This log entry collects the elastic constant C33, volume per atom and elastic constant C12 of 11 crystals of space group P3m1, calculated at the PET-OMat-S level in UPET 0.3.1.

| crystal | C33 (GPa) | volume per atom (Å³) | C12 (GPa) |
|---|---|---|---|
| Li2ZnSi3 | 122.7 | 15.63 | 60.7 |
| HfSiGe2 | 144.6 | 25.05 | 34.4 |
| ZnBeTeSe | 123.9 | 23.18 | 36.5 |
| CoNi2W2Si4 | 252.8 | 14.17 | 139.7 |
| AlB2PN2 | 608.0 | 9.61 | 154.1 |
| WMoSi | 370.7 | 15.21 | 223.5 |
| Fe3Co7 | 177.9 | 10.78 | 95.3 |
| AlCo2Ag2As | 83.1 | 15.29 | 92.4 |
| MnFeCo | 472.7 | 10.30 | 105.9 |
| Al3CuPt | 269.4 | 15.74 | 84.6 |
| CdCuO2 | 156.5 | 14.05 | 84.6 |

As a rule, though with exceptions, the elastic constant C12 is lower in crystals whose volume per atom is larger. An exception is WMoSi against Fe3Co7. Its volume per atom is larger (15.21 Å³ against 10.78 Å³), yet its elastic constant C12 is higher (223.5 GPa against 95.3 GPa).